## Table of density, minimum optical phonon frequency, maximum zone-centre phonon frequency without LO shift and mean nearest-neighbour distance for crystals that contain carbon

I computed the density, minimum optical phonon frequency, maximum zone-centre phonon frequency without LO shift and mean nearest-neighbour distance of 15 crystals that contain carbon at the MACE-MPA-0 level with MACE, and the table below summarizes the values.

```
crystal   structure  density (g/cm³)  min. optical phonon at Γ (cm⁻¹)  max. phonon at Γ, no LO shift (cm⁻¹)  mean nearest-neighbour distance (Å)
CaCO3          R-3c            2.634                              110                                  1400                                1.515
MgSc2C2       P-6m2            3.043                              -40                                   565                                2.178
NbSi6C7         R3m            3.679                               82                                   854                                1.916
CdCuC2O6        R-3            4.544                              110                                  1323                                1.486
Ge5C          P-62m            5.401                               72                                   739                                2.095
TiSn2C3        P3m1            6.106                             -479                                   969                                1.990
Sb2CS      P6_3/mmc            6.240                             -166                                   185                                2.603
LaNbC2       P4/mmm            7.130                             -278                                   539                                2.458
Zr2HfCN2       P3m1            9.038                              106                                   517                                2.292
TaV2CN2        Amm2            9.235                              121                                   587                                2.125
TaNb3C4        C2/m            9.268                              104                                   674                                2.237
HfTiCN         P4mm            9.407                               98                                   623                                2.183
Hf3Nb3C5         Cm           10.237                              124                                   645                                2.178
Ta2V2CN3       P3m1           11.049                               67                                   611                                2.108
TaMoCN       P4/mmm           11.943                             -121                                   376                                2.192
```

As a rule, though with some exceptions, I find a smaller mean nearest-neighbour distance for crystals whose maximum zone-centre phonon frequency without LO shift is higher. This does not hold for TaNb3C4 and TaV2CN2. Although the maximum zone-centre phonon frequency without LO shift of TaNb3C4 is higher (674 cm⁻¹ compared with 587 cm⁻¹), its mean nearest-neighbour distance of 2.237 Å is larger than the 2.125 Å of TaV2CN2. The comparison of LaNbC2 with TaMoCN gives another exception. The maximum zone-centre phonon frequency without LO shift of LaNbC2, 539 cm⁻¹, is higher than the 376 cm⁻¹ of TaMoCN, whereas the mean nearest-neighbour distance of LaNbC2, 2.458 Å, is larger than the 2.192 Å of TaMoCN. Of the crystals in the table, CaCO3 has the highest maximum zone-centre phonon frequency without LO shift (1400 cm⁻¹) and Sb2CS the lowest (185 cm⁻¹).

Following common practice, I report imaginary phonon frequencies as negative numbers in the table. Any such value indicates that the structure is not stable in this form. Some of the crystals considered here exist only on paper, and these calculations do not establish whether they can be made.